### Crystals of space group P-4m2 that contain antimony: elastic constant C11, mean nearest-neighbour distance, elastic constant C33 and elastic constant C44

The following table covers 13 crystals of space group P-4m2 that contain antimony and gives their elastic constant C11, mean nearest-neighbour distance, elastic constant C33 and elastic constant C44 as calculated with MACE-MPA-0 in MACE.

<table>
<tr><th>crystal</th><th>C11 (GPa)</th><th>mean nearest-neighbour distance (Å)</th><th>C33 (GPa)</th><th>C44 (GPa)</th></tr>
<tr><td>Co3Cu3Sb2</td><td>190</td><td>2.665</td><td>201.7</td><td>60</td></tr>
<tr><td>Fe3Cu3Sb2</td><td>163</td><td>2.678</td><td>163.8</td><td>49</td></tr>
<tr><td>GaAu2Sn2Sb</td><td>79</td><td>2.878</td><td>93.0</td><td>1</td></tr>
<tr><td>InAu2Sn2Sb</td><td>78</td><td>2.934</td><td>91.8</td><td>2</td></tr>
<tr><td>Al2SbAs</td><td>102</td><td>2.544</td><td>88.2</td><td>38</td></tr>
<tr><td>Al2Ga2Sb3P</td><td>98</td><td>2.587</td><td>88.0</td><td>39</td></tr>
<tr><td>AlIn2BSb4</td><td>74</td><td>2.623</td><td>79.1</td><td>24</td></tr>
<tr><td>Ga2SbAs</td><td>93</td><td>2.559</td><td>76.6</td><td>39</td></tr>
<tr><td>GaAlSb2</td><td>93</td><td>2.685</td><td>72.7</td><td>35</td></tr>
<tr><td>In4SbAsP2</td><td>89</td><td>2.646</td><td>69.0</td><td>30</td></tr>
<tr><td>In2SbP</td><td>80</td><td>2.681</td><td>62.5</td><td>27</td></tr>
<tr><td>In2SbAs</td><td>76</td><td>2.757</td><td>58.4</td><td>27</td></tr>
<tr><td>In3AgSb2Se2</td><td>69</td><td>2.750</td><td>43.1</td><td>19</td></tr>
</table>

The elastic constant C44 and the mean nearest-neighbour distance mostly move in opposite directions across the table. One exception is Co3Cu3Sb2 compared with Al2SbAs. Its elastic constant C44 is higher (60 GPa against 38 GPa), while its mean nearest-neighbour distance is larger (2.665 Å against 2.544 Å). InAu2Sn2Sb tops the table in mean nearest-neighbour distance with 2.934 Å. Al2SbAs sits at the bottom with 2.544 Å. Whether all of these crystals can be made lies outside what these calculations show, and some of them exist only on paper.